Distance to the site's neighbours and density of states near the Fermi level of point defects in crystals that contain aluminium

The following values of the distance to the site's neighbours and density of states near the Fermi level refer to 9 point defects in crystals that contain aluminium and were obtained from HSE06 calculations performed with the unnamed plane-wave code.

| crystal | crystal structure | defect | mean distance to neighbours (Å) | DOS within 0.4 eV of the Fermi level (states/eV per atom) |
|---|---|---|---|---|
| AlRu | CsCl type | Pd-doped, cell of 32 atoms | 2.63 | 0.51 |
| Al | fcc | 6.25% Ta | 2.84 | 0.39 |
| Al2Pd | antifluorite | 12.5% Pt | 2.55 | 0.34 |
| AlNi | CsCl type | Ag-doped, cell of 32 atoms | 2.61 | 0.31 |
| Al2Cu | I4/mcm | 25% Cd | 2.72 | 0.27 |
| TaNb3Al12 | P2/m | Ga-doped, cell of 32 atoms | 2.82 | 0.12 |
| AlB2 | P6/mmm | Ge-doped, cell of 24 atoms | 2.45 | 0.11 |
| Al3AsN2 | I-4m2 | 11.1% Se, −0.75% biaxial strain in the (001) plane | 2.40 | 0.07 |
| Zr2Al4C5 | R-3m | N-doped, cell of 33 atoms | 2.05 | 0.06 |

The distance to the site's neighbours and the density of states near the Fermi level tend to increase together: where the distance to the site's neighbours is larger, the density of states near the Fermi level is mostly higher too. Ga-doped TaNb3Al12 and Al2Pd with 12.5% Pt illustrate that the relation is not strict: Ga-doped TaNb3Al12 has the larger distance to the site's neighbours of the two (2.82 Å against 2.55 Å), yet the lower density of states near the Fermi level (0.12 states/eV per atom against 0.34 states/eV per atom).

Al with 6.25% Ta and Ga-doped TaNb3Al12 have nearly the same distance to the site's neighbours, 2.84 Å and 2.82 Å, yet differ clearly in density of states near the Fermi level, with 0.39 states/eV per atom against 0.12 states/eV per atom. Of all entries, the distance to the site's neighbours is largest for Al with 6.25% Ta and smallest for N-doped Zr2Al4C5, the values being 2.84 Å and 2.05 Å respectively.